The table below lists the electron mean free path at 300 K, Debye temperature and electron–phonon coupling constant of 8 crystals of space group P2, as calculated with PBEsol in the unnamed code.

```
crystal    electron mean free path at 300 K (nm)  elastic Debye temperature (K)  electron–phonon coupling λ
ZrTiWSi6                                   14.81                         621.73                        0.23
TiNbWSi6                                    7.82                         657.02                        0.36
ZrTaMoSi6                                   8.28                         611.82                        0.36
ZrTaVSi6                                   14.23                         621.52                        0.23
ZrTaNbSi6                                  16.86                         610.77                        0.24
ZrTiTaSi6                                  14.36                         616.92                        0.25
TiVWSi6                                     6.61                         687.09                        0.37
HfTiWSi6                                   15.33                         579.60                        0.22
```

The Debye temperature ranges from 579.60 K for HfTiWSi6 to 687.09 K for TiVWSi6. A longer electron mean free path at 300 K is usually accompanied by a lower Debye temperature in this table. Not every crystal fits. ZrTiWSi6 has a longer electron mean free path at 300 K than ZrTaMoSi6 (14.81 nm against 8.28 nm), but a higher Debye temperature (621.73 K against 611.82 K).